Using PBE in VASP, the minimum direct gap, density, electronic permittivity and static permittivity were calculated for 13 crystals that contain oxygen, and these values make up the table below.

| crystal | minimum direct gap (eV) | density (g/cm³) | electronic relative permittivity | static relative permittivity |
|---|---|---|---|---|
| SiO2 (Cc) | 5.55 | 2.1 | 2.185 | 4 |
| KO (P-62m) | 2.13 | 2.4 | 2.543 | 7 |
| Li8TiO6 (R-3) | 3.45 | 2.6 | 3.757 | 18 |
| MgO (P4_2/mnm) | 3.39 | 2.6 | 2.913 | 6 |
| GeCO4 (F-43m) | 3.16 | 2.7 | 2.633 | 7 |
| Ca4As2O (I4/mmm) | 1.43 | 3.4 | 8.264 | 30 |
| Y2SiGeO7 (Cm) | 4.40 | 4.2 | 3.345 | 10 |
| ZrO2 (I4_1/amd) | 4.11 | 4.7 | 4.437 | 17 |
| Ba2I2O (Cmmm) | 2.64 | 5.0 | 4.190 | 15 |
| LaBO3 (P2_1/m) | 4.28 | 5.0 | 3.686 | 19 |
| BaSrTiPbO6 (Pmm2) | 1.49 | 6.5 | 5.559 | 42 |
| GaAgO2 (P6_3/mmc) | 1.64 | 7.0 | 6.099 | 11 |
| Ba2PbO4 (Pbam) | 1.47 | 7.0 | 5.022 | 20 |

In most cases, the crystals with a higher electronic permittivity are the ones whose minimum direct gap is smaller, so the two properties tend to change in opposite directions. One exception can be seen when comparing ZrO2 with KO. Although ZrO2 has the higher electronic permittivity (4.437 against 2.543), its minimum direct gap of 4.11 eV is larger than that of KO, which is 2.13 eV. If the table is split into the 3 crystals that contain barium and the others, the mean minimum direct gap is 1.87 eV for the first group and 3.35 eV for the second. The two ends of the range of minimum direct gap are SiO2, with the largest minimum direct gap of 5.55 eV, and Ca4As2O, with the smallest minimum direct gap of 1.43 eV.

PBE usually gives volumes slightly larger than measured, and therefore densities that are slightly too low.